## Calculated band gap, ionisation energy and electron affinity of films with (110) faces

For each of 11 films with (110) faces, the band gap, ionisation energy and electron affinity were calculated with LDA using GPAW and are given in the table below. The geometries used here come from an earlier relaxation with HSE06.

| crystal | crystal structure | film | band gap (eV) | ionisation energy (eV) | electron affinity (eV) |
|---|---|---|---|---|---|
| Cs4TlCl5(110) | I4 | 15.1 Å | 3.96 | 5.28 | 1.322 |
| Ba3ZnN2O(110) | P4/mmm | 14.4 Å | 0.23 | 2.70 | 2.471 |
| Sr2SnO4(110) | Cmce | 13.0 Å | 2.37 | 5.57 | 3.200 |
| MgVO3(110) | Cmcm | 9.3 Å | 0.30 | 4.13 | 3.833 |
| Cu2SiS3(110) | Cmc2_1 | 16.3 Å | 1.45 | 5.46 | 4.011 |
| CdSn4Se5(110) | I4/m | 13.2 Å | 0.40 | 4.51 | 4.112 |
| Pb3TeSe2(110) | P2/m | 7.6 Å | 0.70 | 4.87 | 4.175 |
| Ga2GeTe(110) | I-42d | 12.6 Å | 0.50 | 4.78 | 4.282 |
| In2GeTe(110) | I-42d | 6.8 Å | 0.39 | 4.78 | 4.387 |
| AlWO4(110) | C2/m | 14.5 Å | 0.72 | 5.70 | 4.974 |
| SiN2(110) | Pa-3 | 7.9 Å | 0.60 | 5.79 | 5.186 |

Crystals with a larger band gap mostly have a higher ionisation energy as well. Cs4TlCl5(110) departs from the tendency relative to SiN2(110): a larger band gap (3.96 eV against 0.60 eV) with a lower ionisation energy (5.28 eV against 5.79 eV). The ionisation energy is highest for SiN2(110), at 5.79 eV, and lowest for Ba3ZnN2O(110), at 2.70 eV.